### Computed values for films with (11-20) faces that contain ruthenium: mean nearest-neighbour distance and surface energy

Calculations with PET-OMAD-S in UPET 0.3.1 give the mean nearest-neighbour distance and surface energy for each of the 10 films with (11-20) faces that contain ruthenium in the table.

```
crystal            crystal structure    film  mean nearest-neighbour distance (Å)  surface energy (J/m²)
RuMoN2(11-20)               P6_3/mmc   4.3 Å                               2.0200                   2.19
NiRuGe4(11-20)                  R-3m   4.1 Å                               2.3928                   1.07
V2Ru3Ge2(11-20)                  R3m   6.2 Å                               2.4480                   2.16
ZrHfRu2Sb2(11-20)                R3m   4.4 Å                               2.5021                   1.48
CuRu3(11-20)                   P-6m2   6.8 Å                               2.5157                   3.07
RuMo(11-20)                  WC type   4.1 Å                               2.5217                   2.85
RhRu(11-20)                     R-3m   5.3 Å                               2.5361                   2.91
RuRe(11-20)                     R-3m   5.4 Å                               2.5541                   3.24
IrRu(11-20)                  WC type   8.2 Å                               2.5728                   3.50
TiTaAl2Ru4(11-20)               R-3m  10.7 Å                               2.5762                   2.75
```

Crystals with a higher surface energy tend to have a larger mean nearest-neighbour distance as well, though not without exception. Compare CuRu3(11-20) with TiTaAl2Ru4(11-20): the surface energy is higher for CuRu3(11-20) (3.07 J/m²) than for TiTaAl2Ru4(11-20) (2.75 J/m²), while the mean nearest-neighbour distance of CuRu3(11-20) (2.5157 Å) is smaller than that of TiTaAl2Ru4(11-20) (2.5762 Å). This is an exception to the tendency. Another case is RuMoN2(11-20) against ZrHfRu2Sb2(11-20). With 2.19 J/m², RuMoN2(11-20) has a higher surface energy than ZrHfRu2Sb2(11-20), which has 1.48 J/m². Even so, the mean nearest-neighbour distance of RuMoN2(11-20), 2.0200 Å, is smaller than that of ZrHfRu2Sb2(11-20), 2.5021 Å. Although RuMoN2(11-20) and V2Ru3Ge2(11-20) are nearly equal in surface energy, 2.19 J/m² against 2.16 J/m², they differ clearly in mean nearest-neighbour distance, 2.0200 Å against 2.4480 Å. Of the crystals in the table, TiTaAl2Ru4(11-20) has the largest mean nearest-neighbour distance (2.5762 Å) and RuMoN2(11-20) has the smallest mean nearest-neighbour distance (2.0200 Å).